Using r2SCAN+rVV10 in VASP 6.6.1, we calculated the density and volume per atom of 9 crystals of space group C2/m, and the results are collected in the table below. The figure for mean atomic mass is no product of the calculations: the formula fixes it.

| crystal | density (g/cm³) | volume per atom (Å³) | mean atomic mass (u) |
|---|---|---|---|
| SnSb2Te4 | 6.318 | 32.8 | 124.66 |
| TiSn2Se6 | 5.546 | 25.3 | 84.35 |
| CoBiS3 | 5.529 | 21.9 | 72.82 |
| NbPtSe2S2 | 6.544 | 21.6 | 85.01 |
| CuCl2 | 3.535 | 21.1 | 44.82 |
| CoSbS3 | 4.614 | 19.9 | 55.37 |
| CoAsS3 | 4.179 | 18.3 | 46.01 |
| CoPS3 | 3.552 | 17.4 | 37.22 |
| ScBN2 | 3.777 | 9.2 | 20.95 |

A higher mean atomic mass tends to go with a higher density in this table. The trend is not without exceptions. The mean atomic mass of CuCl2 is higher than that of ScBN2, 44.82 u compared with 20.95 u, but the density of CuCl2 is lower: 3.535 g/cm³ against 3.777 g/cm³. Heavier atoms do not guarantee a denser crystal. CuCl2 has them, yet its volume per atom, 21.1 Å³, is enough larger than that of ScBN2, 9.2 Å³, to leave it the less dense of the two. The series CoPS3 3.552 g/cm³, CoAsS3 4.179 g/cm³, CoSbS3 4.614 g/cm³, CoBiS3 5.529 g/cm³ shows the density increasing steadily as one element is swapped for the next one down its group. For density, NbPtSe2S2 sits at the upper end of the table with 6.544 g/cm³ and CuCl2 at the lower end with 3.535 g/cm³.